For each of 11 films that contain vanadium, density of states near the Fermi level and work function are given. These were obtained with PBEsol, run in VASP 6.6.1. Relaxation of the structures was done earlier, with PBE, a different method.

| crystal | crystal structure | film | DOS within 0.2 eV of the Fermi level (states/eV per atom) | work function (eV) |
|---|---|---|---|---|
| VPt3(111) | Cu3Au type | 13.6 Å | 1.200 | 5.4 |
| VW2Si2Ge(110) | – | 9 Å, V at the surface | 0.816 | 4.9 |
| VNi4Mo(100) | C2/m | 8.4 Å | 1.002 | 5.0 |
| TiNb3V2(010) | – | 14 Å, Ti at the surface | 1.546 | 4.6 |
| HfTa3V2C6(11-20) | – | 9 Å, Hf at the surface | 0.481 | 3.8 |
| ScNb2VB4(010) | Amm2 | 8.3 Å | 0.709 | 3.8 |
| Hf5Nb3V2C10(11-20) | – | 8 Å, V at the surface | 0.301 | 3.9 |
| TaVC2(110) | P4/mmm | 6.5 Å | 0.679 | 3.9 |
| YVSi2(010) | Pmc2_1 | 10.8 Å | 0.867 | 3.2 |
| Ta7V2B6(100) | – | 9 Å, V at the surface | 0.644 | 4.3 |
| VO2(100) | P4_2/mnm | 13.7 Å | 0.471 | 5.8 |

TiNb3V2(010) has the highest density of states near the Fermi level in the table, at 1.546 states/eV per atom. Hf5Nb3V2C10(11-20) has the lowest, at 0.301 states/eV per atom. No clear relation between the density of states near the Fermi level and the work function is seen in this table. The mean density of states near the Fermi level is 0.487 states/eV per atom for the 3 crystals that contain carbon and 0.907 states/eV per atom for all others.